Ionisation energy, mean nearest-neighbour distance, electron affinity and band gap of films with (110) faces that contain sulfur

We calculated the ionisation energy, mean nearest-neighbour distance, electron affinity and band gap of 9 films with (110) faces that contain sulfur with PBE in VASP 6.6.1. The results are collected in the table below.

| crystal | crystal structure | film | ionisation energy (eV) | mean nearest-neighbour distance (Å) | electron affinity (eV) | band gap (eV) |
|---|---|---|---|---|---|---|
| SrS(110) | rock salt | 12.8 Å | 4.1 | 2.935 | 2.0 | 2.197 |
| Ba2S3(110) | I4_1md | 8.6 Å | 4.1 | 2.675 | 2.0 | 2.170 |
| Na2S(110) | antifluorite | 9.3 Å | 4.6 | 2.773 | 2.3 | 2.256 |
| Zn2TeS(110) | – | 9 Å, S at the surface | 5.5 | 2.427 | 4.4 | 1.083 |
| InAgS2(110) | I-42d | 8.4 Å | 5.8 | 2.462 | 4.6 | 1.201 |
| Zn3SO2(110) | Cmc2_1 | 10.4 Å | 6.4 | 2.027 | 4.7 | 1.677 |
| ZrSeS(110) | Imma | 8.0 Å | 5.6 | 2.537 | 5.1 | 0.483 |
| NiPt3S4(110) | Pmmm | 12.0 Å | 5.4 | 2.247 | 5.2 | 0.157 |
| Hg3TeS2(110) | – | 7 Å, S at the surface | 5.6 | 2.656 | 5.2 | 0.322 |

Among these crystals, the band gap ranges from 0.157 eV for NiPt3S4(110) to 2.256 eV for Na2S(110). As a rule of thumb for this table, the larger the band gap, the smaller the electron affinity. Not every pair of crystals follows it. Zn3SO2(110) and Zn2TeS(110) do not follow this tendency. Zn3SO2(110) has the larger band gap (1.677 eV against 1.083 eV), but its electron affinity is larger (4.7 eV against 4.4 eV).